Data brief: density and formation energy of crystals that contain mercury

The density and formation energy of 11 crystals that contain mercury were computed at the PBEsol level with VASP 6.6.1. The table below gives the results.

\begin{tabular}{lrr}
\hline
crystal & density (g/cm³) & formation energy (eV/atom) \\
\hline
MnHg3 (P4/mmm) & 13.90 & 0.23 \\
HgBiAs (R3m) & 9.83 & 0.08 \\
CdHgTeSe (P4/mmm) & 8.64 & -0.21 \\
HgSe (P6\_3/mmc) & 8.27 & -0.09 \\
CdHg4Se5 (R3m) & 7.54 & -0.27 \\
ZnHg2PbTe4 (Aem2) & 6.93 & -0.15 \\
HgPb5Se2S4 (P-6m2) & 6.70 & -0.35 \\
MgCd2Hg3Te6 (P3m1) & 6.52 & -0.33 \\
ZnHgS2 (P-6m2) & 6.11 & -0.28 \\
Cs2HgGeBr6 (P4/mmm) & 5.07 & -1.20 \\
Cs2InHgBr6 (P4/mmm) & 5.05 & -1.27 \\
\hline
\end{tabular}

A higher formation energy tended to go with a higher density. Against this, ZnHgS2 had a higher formation energy than HgPb5Se2S4 (-0.28 eV/atom and -0.35 eV/atom), while its density was lower (6.11 g/cm³ and 6.70 g/cm³). The density was highest for MnHg3, with 13.90 g/cm³, and lowest for Cs2InHgBr6, with 5.05 g/cm³.